Formation energy and elastic constant C13 in a set of crystals of space group P-4m2 that contain oxygen

This table presents the formation energy and elastic constant C13 of 11 crystals of space group P-4m2 that contain oxygen. The values were computed with MACE-MPA-0 using MACE 0.3.16.

```
crystal	formation energy (eV/atom)	C13 (GPa)
Zn3CdTe2O2	-0.76	57.7
Cd2SeO	-0.82	55.4
ZnCuO2	-1.01	115.1
Zn2SeO	-1.03	66.9
ZnCdO2	-1.33	99.6
Al2CO	-1.34	122.3
MgHgO2	-1.52	89.1
Mg2ZnCdO4	-2.05	92.3
HfGeO4	-2.53	64.1
NbAlO4	-2.71	78.2
HfNbO4	-3.06	90.1
```

Within this set, the elastic constant C13 does not follow the formation energy in any recognizable way. The elastic constant C13 ranges from 55.4 GPa for Cd2SeO to 122.3 GPa for Al2CO.